For 7 crystals of space group C2/m we calculated the minimum direct gaps with rev-vdW-DF2, running CP2K, and the results are summarised below. All structures were relaxed with r2SCAN before these calculations. Unlike the other columns, the mean atomic mass comes straight from the formula rather than from the calculations.

```
crystal   mean atomic mass (u)  minimum direct gap (eV)
AlGaSe3                   66.7                    0.229
YInN2                     57.9                    1.345
YAlIn2N4                  50.2                    1.349
AlGaS3                    38.6                    1.489
YAlN2                     36.0                    1.592
YGaN2                     46.7                    1.740
ScAl5N6                   22.0                    3.230
```

Crystals with a higher mean atomic mass tend to have a smaller minimum direct gap. Compare YGaN2 and AlGaS3: 46.7 u against 38.6 u for the mean atomic mass, but 1.740 eV against 1.489 eV for the minimum direct gap, so the minimum direct gap of YGaN2 is larger despite its higher mean atomic mass. The largest minimum direct gap belongs to ScAl5N6 (3.230 eV), the smallest minimum direct gap to AlGaSe3 (0.229 eV).